# Calculated lattice parameter c, lattice parameter b and mean nearest-neighbour distance of crystals of space group Pmc2_1 that contain phosphorus

Each row of the table corresponds to one of 7 crystals of space group Pmc2_1 that contain phosphorus and gives its lattice parameter c, lattice parameter b and mean nearest-neighbour distance. The values were calculated with PBEsol using GPAW 26.7.0.

| crystal | c (Å) | b (Å) | mean nearest-neighbour distance (Å) |
|---|---|---|---|
| AlBPN | 4.999 | 5.726 | 1.775 |
| AlBP2 | 5.824 | 6.241 | 2.079 |
| Cu3PS4 | 6.316 | 6.154 | 2.154 |
| Co2AsP | 5.132 | 5.645 | 2.227 |
| Mn2AsP | 5.278 | 5.906 | 2.284 |
| Al2AsP | 6.466 | 6.818 | 2.393 |
| ZrAsP | 6.597 | 8.868 | 2.645 |

As a rule, though not without exceptions, the crystals whose lattice parameter b is larger are also those whose lattice parameter c is larger. Set against Co2AsP, AlBPN breaks the pattern: with 5.726 Å its lattice parameter b is larger than the 5.645 Å of Co2AsP, but with 4.999 Å its lattice parameter c is smaller than the 5.132 Å of Co2AsP. The lattice parameter c ranges from 4.999 Å for AlBPN up to 6.597 Å for ZrAsP.